For 10 crystals that contain tellurium, we calculated the formation energy and effective hole mass. The calculations used optB88-vdW and were carried out in SIESTA. Unlike the other columns, the mean atomic mass is not a calculated value. It is read off the formula.

```
crystal            formation energy (eV/atom)  hole mass (mₑ)  mean atomic mass (u)
WMoTe4 (Cc)                            −0.082             1.3                   132
W3Te4S2 (P1)                           −0.310             1.2                   125
Ge7SnTe8 (Cm)                          −0.134             1.1                   103
MoTeSe (P-6m2)                         −0.426             1.1                   101
La2CdP2Te (P-6m2)                      −1.014             0.5                    97
La2ZnP2Te (P-6m2)                      −1.021             0.5                    89
Sc4GeTe7 (P-3m1)                       −1.081             0.4                    95
ZnBeTeSe (P3m1)                        −0.500             0.3                    70
Mg2Cd2TeS3 (P3m1)                      −1.079             0.3                    62
Ga2TeSe (Cm)                           −0.486             0.2                    87
```

There is a clear tendency here. The effective hole mass is usually larger when the mean atomic mass is higher. The tendency does not hold for Ga2TeSe and Mg2Cd2TeS3. Of the two, Ga2TeSe has the higher mean atomic mass, at 87 u compared with 62 u. But its effective hole mass of 0.2 mₑ is smaller than the 0.3 mₑ of Mg2Cd2TeS3.